**Screening results: formation energy, shear modulus and bulk modulus for crystals that contain aluminium**

We ran PBEsol calculations in the unnamed plane-wave code for 16 crystals that contain aluminium. The table gives the resulting formation energy, shear modulus and bulk modulus for each of them.

```
crystal      structure  formation energy (eV/atom)  shear modulus (GPa)  bulk modulus (GPa)
Lu2ScAlO6        P-6m2                     -3.4310                   80              178.52
LiAlO2        P4_12_12                     -2.7546                   50               95.59
Sc7AlN8           C2/m                     -1.9389                  162              215.59
Zr2HfAlN4        I-4m2                     -1.6317                  173              262.71
Zn2AlAgO4        I-42m                     -1.6311                   28              138.29
Y2ScAlN4            Cm                     -1.5906                  102              172.33
Al4GaN5            R3m                     -1.2734                  116              198.36
AlGaAg2S4         P3m1                     -0.5807                   31               86.64
Al3AsP2             Cm                     -0.5274                   44               81.79
AlGaRu2         P4/mmm                     -0.4750                  112              224.96
Ti2Al3C4      P6_3/mmc                     -0.4324                  149              202.95
Al4GaAs5           R3m                     -0.4127                   40               71.65
Ti3Al2W         P4/mmm                     -0.3112                   66              139.62
AlGa2In3As6       C222                     -0.2580                   33               62.07
Al6Sb3As2P          Pm                     -0.2574                   34               62.91
Ta3Al5          P4/mmm                     -0.2274                   69              148.70
```

Sorting the table by bulk modulus shows that the shear modulus mostly increases along with it, in the sense that a higher bulk modulus tends to go with a higher shear modulus. Compare Zn2AlAgO4 with Al4GaAs5: the bulk modulus is higher for Zn2AlAgO4 (138.29 GPa against 71.65 GPa), while the shear modulus is lower (28 GPa against 40 GPa). The same happens with AlGaAg2S4 and Al6Sb3As2P. Although AlGaAg2S4 has the higher bulk modulus of the two (86.64 GPa versus 62.91 GPa), its shear modulus is lower, with 31 GPa for AlGaAg2S4 against 34 GPa for Al6Sb3As2P. The mean bulk modulus is 69.61 GPa among the 4 crystals that contain arsenic and 172.02 GPa among the rest. The highest bulk modulus belongs to Zr2HfAlN4 and the lowest bulk modulus to AlGa2In3As6, with 262.71 GPa and 62.07 GPa respectively.